Below are surface energy and work function of 6 films with (0001) faces that contain silver, all computed with PBE using Quantum ESPRESSO.

<table>
<tr><th>crystal</th><th>crystal structure</th><th>film</th><th>surface energy (J/m²)</th><th>work function (eV)</th></tr>
<tr><td>LiAg2(0001)</td><td>P-3m1</td><td>13.7 Å</td><td>0.57</td><td>4.0</td></tr>
<tr><td>Ag2Au(0001)</td><td>CdI2 type</td><td>14.5 Å</td><td>0.82</td><td>4.6</td></tr>
<tr><td>Ag(0001)</td><td>hcp</td><td>4.8 Å</td><td>0.71</td><td>4.5</td></tr>
<tr><td>Ag3Au(0001)</td><td>P6_3/mmc</td><td>9.6 Å</td><td>0.72</td><td>4.6</td></tr>
<tr><td>AlAg(0001)</td><td>R-3m</td><td>9.0 Å</td><td>0.82</td><td>4.6</td></tr>
<tr><td>Li2AgP(0001)</td><td>P6_3/mmc</td><td>11.5 Å</td><td>0.45</td><td>2.1</td></tr>
</table>

Where the work function is larger, the surface energy is usually higher too.